Table of maximum shift of a host atom, outward shift of the neighbours, defect formation energy and gap between filled and empty levels: point defects in crystals that contain zinc

The table lists maximum shift of a host atom, outward shift of the neighbours, defect formation energy and gap between filled and empty levels for 10 point defects in crystals that contain zinc. All values were calculated with PBEsol in VASP.

\begin{tabular}{lrrrrrr}
\hline
crystal & crystal structure & defect & max. shift of a host atom (Å) & mean outward shift of neighbours (Å) & defect formation energy (eV) & gap between filled and empty levels (eV) \\
\hline
Zn3Cd3SeS5 & P3m1 & Zn-on-Cd antisite (site 3 of 3), cell of 36 atoms & 0.2 & -0.162 & -0.46 & 0.546 \\
ZnCd2HgS4 & P3m1 & Hg-on-Cd antisite (site 2 of 2), cell of 32 atoms & 0.0 & 0.018 & 0.91 & 0.444 \\
Zn5HgTe6 & P3m1 & Te vacancy (site 4 of 6), cell of 35 atoms & 0.8 & -0.476 & 1.42 & 0.616 \\
Mg3Zn5O8 & P3m1 & Zn-on-Mg antisite (site 2 of 3), cell of 48 atoms & 0.0 & 0.013 & 2.40 & 1.208 \\
MgZn2Cd3Te6 & P3m1 & Te vacancy (site 6 of 6), cell of 35 atoms & 1.0 & -0.497 & 2.80 & 0.697 \\
ZnSnO3 & R32 & O vacancy (site 1 of 2), cell of 39 atoms & 0.2 & 0.003 & 3.31 & 1.590 \\
MgZnSe2 & P3m1 & Se vacancy (site 4 of 6), cell of 35 atoms & 0.4 & -0.317 & 3.66 & 1.333 \\
Mg2Zn2SeS3 & P3m1 & S vacancy (next to 1 Mg and 3 Zn), cell of 31 atoms & 0.9 & -0.195 & 3.86 & 1.937 \\
Ti3Zn2O8 & R-3m & O vacancy (4-fold site), cell of 25 atoms & 0.4 & -0.077 & 5.60 & 0.856 \\
MgZnSiO4 & I2\_12\_12\_1 & Zn vacancy, cell of 27 atoms & 0.4 & 0.171 & 6.59 & 0.000 \\
\hline
\end{tabular}

As a rule, where the maximum shift of a host atom is larger, the outward shift of the neighbours is smaller. Against the trend, the Zn vacancy in MgZnSiO4 has a larger maximum shift of a host atom than the Zn-on-Cd antisite in Zn3Cd3SeS5, 0.4 Å against 0.2 Å, and an outward shift of the neighbours that is larger, 0.171 Å against −0.162 Å. For these energies, the defects carry no charge and atoms are exchanged with the pure elements.